### Computed minimum optical phonon frequency, entropy at 298 K, Debye temperature and volume per atom for crystals that contain hydrogen

Using PET-OMAD-S as implemented in UPET 0.3.1, we computed the minimum optical phonon frequency, entropy at 298 K, Debye temperature and volume per atom of 10 crystals that contain hydrogen. The table below summarizes these values.

```
crystal  structure  min. optical phonon at Γ (cm⁻¹)  entropy at 298 K (J/(K·mol of atoms))  elastic Debye temperature (K)  volume per atom (Å³)
AlHO2       Pmn2_1                            275.7                                   8.28                           1120                 7.011
GaHO2       Pmn2_1                            148.1                                  12.49                            717                 7.851
MgH2        rutile                            177.3                                  10.86                            702                10.028
CaGaSiH       P3m1                            158.4                                  24.01                            430                16.449
Sr2RuH6      Fm-3m                            130.0                                  14.84                            379                11.804
SrGaSiH       P3m1                            129.2                                  25.95                            376                18.032
KHF2        I4/mcm                             85.1                                  26.33                            334                13.362
BaH2      fluorite                            570.0                                  19.60                            273                20.225
SrIn2H2      P-3m1                             75.0                                  30.91                            254                18.684
BaGaSnH       P3m1                             92.3                                  33.98                            244                23.164
```

The values of the minimum optical phonon frequency span from 75.0 cm⁻¹, found for SrIn2H2, to 570.0 cm⁻¹, found for BaH2. In general, the entropy at 298 K is lower where the minimum optical phonon frequency is higher, although the trend is not strict. An exception is CaGaSiH: its minimum optical phonon frequency is higher than that of Sr2RuH6 (158.4 cm⁻¹ against 130.0 cm⁻¹), yet its entropy at 298 K is higher (24.01 J/(K·mol of atoms) against 14.84 J/(K·mol of atoms)).